We calculated the volume per atom, band gap and density of 14 crystals that contain potassium with PBEsol+D3, using SIESTA 5.4.2, and the results are listed below.

| crystal | volume per atom (Å³) | band gap (eV) | density (g/cm³) |
|---|---|---|---|
| KLiBi2O6 (R32) | 13.9 | 0.194 | 6.71 |
| KAlO2 (Fd-3m) | 16.0 | 2.965 | 2.54 |
| K3AuO (Pm-3m) | 27.1 | 0.374 | 4.05 |
| KNa3H4 (Pm-3m) | 15.8 | 2.759 | 1.47 |
| K6ZnCdH10 (I-42m) | 16.9 | 3.448 | 2.31 |
| K3BrCl2 (P-3m1) | 31.9 | 4.688 | 2.33 |
| KAg2PS4 (I-42m) | 21.1 | 1.002 | 4.06 |
| KIO4 (I4_1/a) | 16.6 | 1.885 | 3.83 |
| KLaSn2O6 (Fm-3m) | 13.5 | 0.983 | 6.31 |
| KNaH2 (P4/mmm) | 17.9 | 2.302 | 1.48 |
| KTlO2 (Fd-3m) | 28.2 | 0.000 | 4.06 |
| K2Ag2SiGeO6 (C2) | 14.1 | 1.179 | 4.82 |
| KO (P-62m) | 17.3 | 2.243 | 2.65 |
| KNaSe (half-Heusler) | 31.0 | 2.181 | 2.52 |

If you compare pairs of crystals, the one with the larger band gap mostly has the lower density. The tendency does not hold for K3BrCl2 and KNa3H4. The band gap of K3BrCl2 is 4.688 eV and that of KNa3H4 is 2.759 eV, but the density of K3BrCl2 (2.33 g/cm³) is higher than that of KNa3H4 (1.47 g/cm³).

A further counterexample: K2Ag2SiGeO6 has a larger band gap than K3AuO (1.179 eV and 0.374 eV), yet the density of K2Ag2SiGeO6 is higher, at 4.82 g/cm³ against 4.05 g/cm³ for K3AuO. Taking only the 3 crystals that contain hydrogen, the mean density comes to 1.75 g/cm³. The rest of the table gives 3.99 g/cm³. KAg2PS4 and KLaSn2O6 have nearly the same band gap (1.002 eV and 0.983 eV), but their density differs clearly: 4.06 g/cm³ against 6.31 g/cm³.